Using UPET with PET-OMat-S, we computed the surface energy and mean nearest-neighbour distance of 9 films with (0001) faces that contain copper. The results are listed in the table.

```
crystal        crystal structure    film  surface energy (J/m²)  mean nearest-neighbour distance (Å)
Cu2Sn3(0001)            P6_3/mmc  18.8 Å                  0.597                               2.6668
Cu3Sn(0001)             P6_3/mmc   8.6 Å                  0.960                               2.6307
Cu(0001)                P6_3/mmc  10.5 Å                  1.406                               2.5507
CoCu2(0001)                P-3m1  12.7 Å                  1.500                               2.5112
AlCu4(0001)                 R-3m  10.4 Å                  1.438                               2.5453
CuS(0001)               P6_3/mmc  22.0 Å                  0.586                               2.2095
Cu3AuO2(0001)               R-3m   8.7 Å                  0.509                               1.9032
CuAu2(0001)                P-3m1   6.6 Å                  0.637                               2.6747
MgCuO3(0001)                 R-3  18.2 Å                  0.724                               1.9479
```

The surface energy ranged from 0.509 J/m² for Cu3AuO2(0001) to 1.500 J/m² for CoCu2(0001). I looked for a link between mean nearest-neighbour distance and surface energy but found none that was clear in these data.